## Table of density and Poisson's ratio for crystals of space group Pmn2_1 that contain germanium

The table lists density and Poisson's ratio for 7 crystals of space group Pmn2_1 that contain germanium, calculated with SevenNet-l3i5 in SevenNet. Unlike the other columns, mean atomic mass follows directly from the formula.

```
crystal   density (g/cm³)  mean atomic mass (u)  Poisson's ratio
PdPtGe2             11.03                   112            0.404
Ir2SiGe             13.39                   121            0.375
Ni2SiGe              7.04                    55            0.368
NiRuGe2              8.74                    76            0.363
Pd2SiGe              8.17                    78            0.398
SiGe2                4.27                    58            0.293
Si2Ge3Sn             4.49                    65            0.308
```

Where the density is higher, the Poisson's ratio is usually higher too. Counterexample: Ir2SiGe, density 13.39 g/cm³, Poisson's ratio 0.375, against PdPtGe2, density 11.03 g/cm³, Poisson's ratio 0.404. The density is higher for Ir2SiGe, the Poisson's ratio lower.